Point defects in crystals that contain selenium: density of states near the Fermi level, maximum shift of a host atom and defect formation energy

Listed below are 20 point defects in crystals that contain selenium. Their density of states near the Fermi level, maximum shift of a host atom and defect formation energy were calculated in the unnamed plane-wave code with PBE+D3(BJ).

```
crystal       crystal structure                                                      defect  DOS within 0.4 eV of the Fermi level (states/eV per atom)  max. shift of a host atom (Å)  defect formation energy (eV)
PtSeS                      P3m1                  Pt vacancy (site 3 of 4), cell of 35 atoms                                                       0.30                           0.18                          2.77
NbMoSe4                      Cm                                Nb vacancy, cell of 35 atoms                                                       0.53                           0.16                          5.27
Hf3TaTeSe7                 P3m1                  Se vacancy (site 7 of 7), cell of 35 atoms                                                       0.40                           0.29                          3.69
ZrSnSe4                    C2/m                                Zr vacancy, cell of 35 atoms                                                       0.45                           0.50                          7.06
NbSeS                    P6_3mc                                Nb vacancy, cell of 23 atoms                                                       0.54                           0.54                          4.56
VWSe2S2                    P3m1                                 W vacancy, cell of 23 atoms                                                       0.56                           0.11                          5.30
ZrSe3                    P2_1/m                                Zr vacancy, cell of 31 atoms                                                       0.33                           0.46                          2.32
PtSnSe3S                   P3m1           Pt-on-Se antisite (site 3 of 3), cell of 24 atoms                                                       0.17                           0.23                          0.93
VWSeS3                     P3m1                                Se vacancy, cell of 23 atoms                                                       0.37                           0.07                          2.79
NbW3Se6S2                    Cm                   W vacancy (site 1 of 3), cell of 23 atoms                                                       0.47                           0.40                          4.83
ZrHfTe2Se2                 P3m1                 Se vacancy (next to 3 Zr), cell of 23 atoms                                                       0.38                           0.06                          3.67
Pt5Se8S2                  P-3m1                          Se-on-S antisite, cell of 45 atoms                                                       0.25                           0.05                          0.08
NbWSe2S2                   P3m1                                 W vacancy, cell of 23 atoms                                                       0.66                           0.11                          5.22
VSnSe4                     P2/m                           Cu interstitial, cell of 25 atoms                                                       0.48                           0.46                         -0.26
TaMo3Se2S6                 Imm2                  S vacancy (next to 3 Mo), cell of 23 atoms                                                       0.31                           0.04                          3.54
SiGe2SnSe4S4                 Pm  Sn-on-S antisite (next to 2 Ge and 1 Si), cell of 24 atoms                                                       0.24                           0.37                          0.28
TiTaSe4                   P-6m2                 Se vacancy (next to 3 Ta), cell of 23 atoms                                                       0.45                           0.46                          2.73
W2Mo2Te7Se                   Pm                  Te vacancy (site 6 of 7), cell of 23 atoms                                                       0.35                           0.14                          2.39
Hf3SnSe8                  P-3m1                                Hf vacancy, cell of 35 atoms                                                       0.43                           0.27                          7.01
Pt3Se4S2                   P3m1                   S vacancy (site 1 of 2), cell of 35 atoms                                                       0.26                           0.18                          1.98
```

Where defect formation energy is higher, density of states near the Fermi level is mostly higher as well. For the S vacancy in TaMo3Se2S6 the defect formation energy is higher than for the Cu interstitial in VSnSe4 (3.54 eV, -0.26 eV), but the density of states near the Fermi level is lower (0.31 states/eV per atom, 0.48 states/eV per atom). The defects are neutral, and their energies refer to atoms exchanged with the pure elements.